Computed band gaps, crystals that contain tantalum

This table gives calculated band gaps of 7 crystals that contain tantalum. The calculations were done with HSE06@PBE in GPAW. All structures were taken from an earlier relaxation with PBE+D3(BJ). The mean atomic mass is not a calculated result. It follows from the chemical formula.

| crystal | mean atomic mass (u) | band gap (eV) |
|---|---|---|
| TaF5 (I4/m) | 45.99 | 7.6 |
| Ta2Se5 (Pmmn) | 108.11 | 1.3 |
| TaBiF8 (Cmmm) | 54.19 | 5.0 |
| YTaBr4Cl4 (P2) | 73.13 | 2.7 |
| TaReMo2S8 (Pmm2) | 67.96 | 1.0 |
| TaInCl8 (P2) | 57.94 | 4.1 |
| YTaCl8 (P2) | 55.35 | 3.5 |

At 7.6 eV, the band gap of TaF5 is the largest in the table. At 1.0 eV, that of TaReMo2S8 is the smallest. A larger band gap tends to come with a lower mean atomic mass. Ta2Se5 and TaReMo2S8 go against this. Ta2Se5 has the larger band gap (1.3 eV against 1.0 eV), yet its mean atomic mass, 108.11 u, is higher than that of TaReMo2S8, 67.96 u.